Density and volume per atom of crystals of two elements

Calculated density and volume per atom are given for 7 crystals of two elements. The calculations were done with r4SCAN in GPAW. The mean atomic mass is fixed by the formula. It is not obtained from the calculations.

| crystal | density (g/cm³) | mean atomic mass (u) | volume per atom (Å³) |
|---|---|---|---|
| CdSe (wurtzite) | 5.6 | 96 | 28.5 |
| MgO2 (Pa-3) | 3.3 | 19 | 9.4 |
| GaN (wurtzite) | 6.0 | 42 | 11.6 |
| BP (zinc blende) | 3.0 | 21 | 11.7 |
| ZnS (wurtzite) | 4.2 | 49 | 19.3 |
| ZnO (wurtzite) | 5.8 | 41 | 11.7 |
| SiC (wurtzite) | 3.2 | 20 | 10.4 |

- At the top of the range in volume per atom stands CdSe, with 28.5 Å³. At the bottom stands MgO2, with 9.4 Å³.
- In most cases, a higher mean atomic mass goes with a larger volume per atom. Exceptions may occur.
- One exception is GaN compared with BP: GaN has the higher mean atomic mass of the two (42 u against 21 u), yet its volume per atom is smaller (11.6 Å³ against 11.7 Å³).